## Crystals of space group R3m: Fermi velocity, formation energy and density of states near the Fermi level

For 7 crystals of space group R3m, the Fermi velocity, formation energy and density of states near the Fermi level given here were computed with PBEsol, using SIESTA 5.4.2. The column of mean atomic masses is derived from the formulas and is independent of the calculations.

| crystal | mean Fermi velocity (×10⁵ m/s) | formation energy (eV/atom) | DOS within 0.2 eV of the Fermi level (states/eV per atom) | mean atomic mass (u) |
|---|---|---|---|---|
| LiVSO | 2.585 | −1.70 | 0.3 | 26 |
| HfMoSiC | 3.611 | −0.46 | 0.4 | 79 |
| NiAgPBr | 2.686 | −0.15 | 0.6 | 69 |
| AuSbSe2 | 6.924 | −0.03 | 0.6 | 119 |
| AuSbS2 | 4.566 | −0.01 | 0.2 | 96 |
| AuSbTe2 | 8.813 | −0.01 | 0.6 | 143 |
| BiTe3 | 7.205 | 0.03 | 0.7 | 148 |

There is a broad tendency for the mean atomic mass to follow the Fermi velocity, so that a higher Fermi velocity mostly comes with a higher mean atomic mass. Compare AuSbTe2 with BiTe3. The former has the higher Fermi velocity, 8.813 ×10⁵ m/s against 7.205 ×10⁵ m/s, but its mean atomic mass is lower, 143 u against 148 u. No crystal here exceeds AuSbTe2 in Fermi velocity, and none falls below LiVSO, whose value of 2.585 ×10⁵ m/s compares with 8.813 ×10⁵ m/s for AuSbTe2. Replacing one element by the next one down its group raises the Fermi velocity at every step: AuSbS2 4.566 ×10⁵ m/s, AuSbSe2 6.924 ×10⁵ m/s, AuSbTe2 8.813 ×10⁵ m/s. Separating out the 3 crystals that contain antimony gives a mean Fermi velocity of 6.768 ×10⁵ m/s for that group and 4.022 ×10⁵ m/s for the remainder.